Comparison of crystals that contain hafnium by c-axis thermal expansion coefficient at 300 K and elastic constant C33

The table lists c-axis thermal expansion coefficient at 300 K and elastic constant C33 for 12 crystals that contain hafnium, calculated with PBEsol in VASP 6.6.1.

```
crystal,c-axis thermal expansion coefficient at 300 K (×10⁻⁶/K),C33 (GPa)
HfO2 (P4_2/nmc),13.31,341.44
HfTaC2 (R-3m),5.30,552.07
ZrHfO4 (I4_1/a),14.18,324.15
Hf2TiC3 (P-3m1),5.22,480.40
Hf2Cd (I4/mmm),3.30,132.20
HfBeSi (P6_3/mmc),8.33,252.84
Hf2Ge (I4/mcm),9.38,279.82
HfTaCN (P4/mmm),6.41,665.79
Hf2CN (P4/mmm),5.65,607.23
HfMoC2 (P-3m1),10.79,622.54
ZrHf3N4 (P4/mmm),5.63,629.58
HfTa3C4 (P4/mmm),4.35,691.34
```

In this set, elastic constants C33 do not follow c-axis thermal expansion coefficients at 300 K in any clear way. Of all entries, ZrHfO4 has the largest c-axis thermal expansion coefficient at 300 K, 14.18 ×10⁻⁶/K, and Hf2Cd the smallest, 3.30 ×10⁻⁶/K. Splitting the table gives a mean c-axis thermal expansion coefficient at 300 K of 5.35 ×10⁻⁶/K for the 3 crystals that contain tantalum and 8.42 ×10⁻⁶/K for the rest.